For 13 crystals that contain magnesium the table gives mean nearest-neighbour distance, formation energy and minimum direct gap. The numbers were calculated with LDA, run in VASP 6.6.1.

```
crystal       structure  mean nearest-neighbour distance (Å)  formation energy (eV/atom)  minimum direct gap (eV)
LaYMgO4            I4mm                               2.0500                     −3.5468                     2.74
MgAl2O4          spinel                               1.9106                     −3.4179                     5.50
LaMg2TaO6          C2/m                               1.9936                     −3.2008                     3.19
Mg2ZrHfO6        P4/mmm                               2.1730                     −2.9135                     1.00
Mg2ZnO3          P2_1/m                               2.0804                     −2.6331                     3.36
Mg2CdO3           P-3m1                               2.1330                     −2.4679                     2.36
Mg6ZnS7           I-4m2                               2.4001                     −1.4201                     2.99
MgCdPF            P-6m2                               2.3609                     −1.1936                     0.97
Mg5HgTe6           P3m1                               2.7661                     −0.7194                     0.81
LiMgBi     half-Heusler                               2.8875                     −0.4799                     0.65
Mg3As2            Pn-3m                               2.6428                     −0.4739                     0.81
MgSiP2           Pna2_1                               2.2997                     −0.4280                     1.77
MgGeAs2           I-42d                               2.4639                     −0.2421                     0.73
```

A higher formation energy usually comes with a larger mean nearest-neighbour distance here, with some exceptions. Take MgSiP2 and Mg5HgTe6: the formation energy is higher for MgSiP2 (−0.4280 eV/atom against −0.7194 eV/atom), but the mean nearest-neighbour distance is smaller (2.2997 Å against 2.7661 Å).